Point defects in crystals that contain scandium: change in volume per atom, maximum gap near the Fermi level and distance to the site's neighbours

Listed here are 16 point defects in crystals that contain scandium and their change in volume per atom, maximum gap near the Fermi level and distance to the site's neighbours, each value calculated by the unnamed code with r2SCAN.

```
crystal     crystal structure                                                             defect  change in volume (%)  max. gap near the Fermi level (eV)  mean distance to neighbours (Å)
Y3Sc2InN6                P3m1                                         Mg-doped, cell of 36 atoms                -1.383                                1.03                           2.3669
ScNbO4                   P2/c                                          V-doped, cell of 48 atoms                -1.053                                2.97                           1.9242
ScIn3S6                    R3                                         Ti-doped, cell of 40 atoms                -0.929                                1.47                           2.5146
Sc4C3                   I-43d                                         Ag-doped, cell of 28 atoms                -0.644                                0.65                           2.2767
Sc6TeO12                  R-3                                         Ga-doped, cell of 38 atoms                -0.643                                4.17                           2.0700
ScTaO4                   P2/c                                         Mo-doped, cell of 24 atoms                -0.548                                2.46                           1.9858
Sc3GaN4                  R-3m                                          O-doped, cell of 32 atoms                -0.107                                0.95                           2.2552
YSc3Al2N6                  C2                                         Mg-doped, cell of 36 atoms                 0.223                                1.21                           2.2884
ScInN2                 Pmn2_1                                          O-doped, cell of 32 atoms                 0.682                                1.70                           2.1712
ScAlIn2N4                P2/m  Sn-doped, −1% biaxial strain in the (001) plane, cell of 32 atoms                 0.699                                1.51                           2.2112
Sc3GaO6                   R-3                                         Zr-doped, cell of 40 atoms                 0.844                                4.75                           2.1165
Y3Sc4N7                  C2/m                                                           8.33% Ca                 1.232                                0.59                           2.4368
Sc3Ga2InN6               P3m1                                          S-doped, cell of 48 atoms                 2.422                                1.47                           2.3880
Sc2GaInO6                  R3                                         Cd-doped, cell of 40 atoms                 2.481                                3.43                           2.2284
LuScAl2O6               P-3m1                                         Cl-doped, cell of 30 atoms                 4.406                                4.26                           2.1880
LuScSi2O7                  C2                                         Cl-doped, cell of 33 atoms                 5.244                                4.90                           2.0912
```

Ti-doped ScIn3S6 has the largest distance to the site's neighbours at 2.5146 Å. V-doped ScNbO4 has the smallest distance to the site's neighbours at 1.9242 Å. On the whole, distance to the site's neighbours runs against maximum gap near the Fermi level: the larger the maximum gap near the Fermi level, the smaller the distance to the site's neighbours, with exceptions.

Ti-doped ScIn3S6 and Ag-doped Sc4C3 go against this: Ti-doped ScIn3S6 has the larger maximum gap near the Fermi level (1.47 eV against 0.65 eV) but the larger distance to the site's neighbours (2.5146 Å against 2.2767 Å). Zr-doped Sc3GaO6 is another exception: its maximum gap near the Fermi level is larger than that of V-doped ScNbO4 (4.75 eV against 2.97 eV), yet its distance to the site's neighbours is larger (2.1165 Å against 1.9242 Å). Distance to the site's neighbours averages 2.0863 Å over the 7 crystals that contain oxygen and 2.3232 Å over the remaining ones.